# Computed density of states near the Fermi level and mean nearest-neighbour distance for crystals that contain yttrium

We worked through 9 crystals that contain yttrium in the unnamed plane-wave code, computing the density of states near the Fermi level and mean nearest-neighbour distance of each with r2SCAN+SOC, and the results went into the table below.

```
crystal    structure  DOS within 0.2 eV of the Fermi level (states/eV per atom)  mean nearest-neighbour distance (Å)
Y3Mg2Zn        P-3m1                                                      1.031                                 3.19
Y3Mg2Al        P-3m1                                                      0.869                                 3.21
Y3Mg2In        P-3m1                                                      0.814                                 3.22
Y3Zn2Cu       P4/mmm                                                      0.757                                 3.04
YAl2     cubic Laves                                                      0.576                                 2.94
YRh2     cubic Laves                                                      0.544                                 2.80
YRu2P2        I4/mmm                                                      0.344                                 2.49
Y2Al5In       I4/mmm                                                      0.317                                 3.04
YHfN2           R-3m                                                      0.214                                 2.31
```

Looking down the mean nearest-neighbour distance column, Y3Mg2In came out on top with 3.22 Å, while YHfN2 was at the other end with 2.31 Å. We saw mean nearest-neighbour distance follow density of states near the Fermi level in the main, so that a higher density of states near the Fermi level usually went with a larger mean nearest-neighbour distance. An exception we marked was Y3Mg2Zn. Its density of states near the Fermi level of 1.031 states/eV per atom was higher than the 0.814 states/eV per atom of Y3Mg2In, but its mean nearest-neighbour distance of 3.19 Å came out smaller than the 3.22 Å of Y3Mg2In.